Below are the change in volume per atom and distance to the site's neighbours of 9 point defects in crystals that contain tantalum. They were calculated with VASP, using r2SCAN+D3(BJ).

| crystal | crystal structure | defect | change in volume (%) | mean distance to neighbours (Å) |
|---|---|---|---|---|
| TaMoSe3S | P3m1 | 8.33% P | -0.6 | 2.44 |
| Ta3MoSe8 | Cm | 12.5% P | -0.8 | 2.44 |
| TaReMo2S8 | Pmm2 | Br-doped, cell of 24 atoms | 1.6 | 2.61 |
| TaWMo2S8 | P3m1 | 4.17% Sb | 1.4 | 2.92 |
| TaNbTe2SeS | P3m1 | P-doped, cell of 36 atoms | 0.4 | 2.44 |
| Ta2W2TeS7 | P3m1 | Bi-doped, cell of 36 atoms | 0.5 | 3.11 |
| TaWSe4 | P-3m1 | Cl-doped, cell of 36 atoms | -0.6 | 2.53 |
| HfTaSe4 | P-3m1 | P-doped, cell of 24 atoms | -1.7 | 2.51 |
| TaSn2SeS5 | P3m1 | Br-doped, cell of 36 atoms | 1.8 | 2.83 |

A larger change in volume per atom generally went together with a larger distance to the site's neighbours. Against this tendency, the distance to the site's neighbours of TaMoSe3S with 8.33% P (2.44 Å) was smaller than that of P-doped HfTaSe4 (2.51 Å), even though its change in volume per atom was larger (-0.6 % against -1.7 %). Br-doped TaReMo2S8 and Bi-doped Ta2W2TeS7 formed a further exception: Br-doped TaReMo2S8 had the larger change in volume per atom of the two (1.6 % against 0.5 %), yet its distance to the site's neighbours of 2.61 Å was smaller than the 3.11 Å of Bi-doped Ta2W2TeS7.